# Calculated ionisation energy, surface energy and band gap for films that contain zinc

For 10 films that contain zinc, the ionisation energy, surface energy and band gap were calculated with PBEsol in GPAW 26.7.0. The results are listed in the table below.

| crystal | crystal structure | film | ionisation energy (eV) | surface energy (J/m²) | band gap (eV) |
|---|---|---|---|---|---|
| Zn4SeS3(11-20) | P3m1 | 5.7 Å | 6.067 | 0.5 | 2.535 |
| Sr2ZnWO6(010) | P2_1/c | 11.2 Å | 6.079 | 1.2 | 2.247 |
| ZnCd3Se4(010) | Cm | 6.3 Å | 5.849 | 0.3 | 1.830 |
| ZnCl2(100) | Pna2_1 | 6.4 Å | 7.431 | 0.1 | 4.382 |
| Zn2PI(11-20) | R3m | 8.1 Å | 5.470 | 0.3 | 1.934 |
| ZnSiN2(100) | Pna2_1 | 7.9 Å | 5.653 | 2.1 | 2.099 |
| ZnHgSe2(100) | Pna2_1 | 3.6 Å | 5.530 | 0.2 | 1.467 |
| ZnTe(11-20) | wurtzite | 8.5 Å | 5.363 | 0.4 | 2.192 |
| MgZnO2(001) | I4_1/amd | 10.6 Å | 4.544 | 0.9 | 1.408 |
| MgZnSeS(11-20) | P3m1 | 4.0 Å | 6.455 | 0.4 | 3.252 |

Of the crystals listed, ZnCl2(100) has the highest ionisation energy, 7.431 eV, and MgZnO2(001) has the lowest, 4.544 eV. Sorted by ionisation energy, the crystals fall roughly into the same order by band gap. A higher ionisation energy usually comes with a larger band gap. Compare ZnCd3Se4(010) (ionisation energy 5.849 eV, band gap 1.830 eV) with ZnTe(11-20) (ionisation energy 5.363 eV, band gap 2.192 eV). The ionisation energy is higher for ZnCd3Se4(010), but the band gap is smaller, contrary to the tendency.